In VASP 6.6.1, we ran r2SCAN+rVV10 calculations on 9 crystals of four elements. The table holds the resulting band gaps. Note the two steps: the structures were relaxed with rev-vdW-DF2, and the properties were calculated afterwards with a different method. The mean atomic mass in the table is not a result of the calculations. It follows directly from the chemical formula.

| crystal | structure | mean atomic mass (u) | band gap (eV) |
|---|---|---|---|
| MgGe2SnO4 | I4mm | 44.03 | 1.1 |
| TaW2SnS8 | P-6m2 | 76.98 | 0.0 |
| Nb2WMoS8 | P-6m2 | 60.17 | 0.0 |
| MnBi2Te2Se2 | R3m | 126.58 | 0.8 |
| GeBi3SbS7 | P3m1 | 87.15 | 0.7 |
| SnPbSeS | Amm2 | 109.24 | 0.9 |
| SrSnI2Br2 | R3m | 103.32 | 2.3 |
| ReWTe2Se2 | P-6m2 | 130.53 | 0.0 |
| W2Mo2Te3Se5 | P3m1 | 111.44 | 0.2 |

The band gap does not follow the mean atomic mass in any clear way here. Among the crystals in the table, 4 contain tungsten. Their mean band gap is 0.1 eV, compared with 1.2 eV for all others.